The following table presents the density of states near the Fermi level, surface energy and work function of 11 films that contain iridium, as calculated with PBEsol using the unnamed code.

| crystal | crystal structure | film | DOS within 0.2 eV of the Fermi level (states/eV per atom) | surface energy (J/m²) | work function (eV) |
|---|---|---|---|---|---|
| IrRuSi2(110) | P4/mmm | 19.0 Å | 0.43 | 0.84 | 4.879 |
| Mn2CoIrGe2(11-20) | P-6m2 | 4.1 Å | 0.92 | 1.72 | 4.709 |
| AgIrSi2(100) | Pmn2_1 | 7.1 Å | 0.27 | 1.09 | 4.684 |
| ZnGaCuIr(100) | I-4m2 | 9.5 Å | 0.36 | 1.71 | 4.579 |
| TiIrSi2(100) | Pmn2_1 | 3.9 Å | 0.94 | 1.72 | 4.748 |
| Ba2IrO4(100) | I4/mmm | 10.0 Å | 0.78 | 1.00 | 3.275 |
| AlIr(110) | CsCl type | 8.5 Å | 0.42 | 2.17 | 5.156 |
| TiIr2WO8(010) | Immm | 9.7 Å | 0.67 | 1.56 | 5.506 |
| IrRu(0001) | P-3m1 | 8.6 Å | 0.91 | 2.34 | 5.535 |
| NiIrSn4(101) | P4/mmm | 10.9 Å | 0.33 | 0.78 | 4.313 |
| IrO2(001) | Pa-3 | 4.9 Å | 0.81 | 1.92 | 5.483 |

The values of the work function span the interval between 3.275 eV, found for Ba2IrO4(100), and 5.535 eV, found for IrRu(0001). The table shows a tendency for the surface energy to increase along with the work function, such that crystals with a larger work function mostly have a higher surface energy.

IrRuSi2(110) and ZnGaCuIr(100) do not follow the tendency. The work function is 4.879 eV for IrRuSi2(110) and 4.579 eV for ZnGaCuIr(100), so larger for IrRuSi2(110), while the surface energy of IrRuSi2(110) (0.84 J/m²) is lower than that of ZnGaCuIr(100) (1.71 J/m²). In the comparison of TiIr2WO8(010) with Mn2CoIrGe2(11-20), the expected relation is again not observed: TiIr2WO8(010) shows the larger work function (5.506 eV versus 4.709 eV), and yet its surface energy of 1.56 J/m² is lower than the value of 1.72 J/m² for Mn2CoIrGe2(11-20). For Mn2CoIrGe2(11-20) the work function is 4.709 eV and for AgIrSi2(100) it is 4.684 eV, almost the same value, while the surface energy amounts to 1.72 J/m² for the former and 1.09 J/m² for the latter.